# Bulk modulus, elastic constant C11, Young's modulus and Poisson's ratio in a set of crystals that contain niobium

The table lists 10 crystals that contain niobium with their bulk modulus, elastic constant C11, Young's modulus and Poisson's ratio. All values were calculated with PET-OMat-S in UPET 0.3.1.

| crystal | structure | bulk modulus (GPa) | C11 (GPa) | Young's modulus (GPa) | Poisson's ratio |
|---|---|---|---|---|---|
| NbN | WC type | 315.57 | 573 | 516.31 | 0.2273 |
| TiNbC2 | P4/mmm | 268.08 | 496 | 427.54 | 0.2342 |
| HfNbC2 | P4/mmm | 257.75 | 489 | 434.16 | 0.2193 |
| Ta2NbCo9 | P-3m1 | 217.22 | 402 | 296.93 | 0.2722 |
| Nb4CrCN4 | R3m | 239.82 | 384 | 305.13 | 0.2879 |
| TiNbSi | P-62m | 163.46 | 290 | 229.33 | 0.2662 |
| Nb5W2 | I4/mmm | 199.57 | 289 | 82.30 | 0.4313 |
| Ta2NbMoP4 | P3m1 | 195.04 | 285 | 307.47 | 0.2373 |
| NbP | WC type | 183.85 | 266 | 287.91 | 0.2390 |
| Nb3Si | Pm-3n | 173.12 | 236 | 156.67 | 0.3492 |

Here bulk modulus and elastic constant C11 mostly rise together. A higher bulk modulus usually comes with a higher elastic constant C11. Ta2NbMoP4 and TiNbSi break the pattern. With 195.04 GPa against 163.46 GPa, Ta2NbMoP4 has the higher bulk modulus. Its elastic constant C11 of 285 GPa is lower than the 290 GPa of TiNbSi. For the 3 crystals that contain carbon, the elastic constant C11 averages 456 GPa. For all the others it averages 334 GPa. The highest elastic constant C11 belongs to NbN, with 573 GPa. The lowest elastic constant C11 belongs to Nb3Si, with 236 GPa.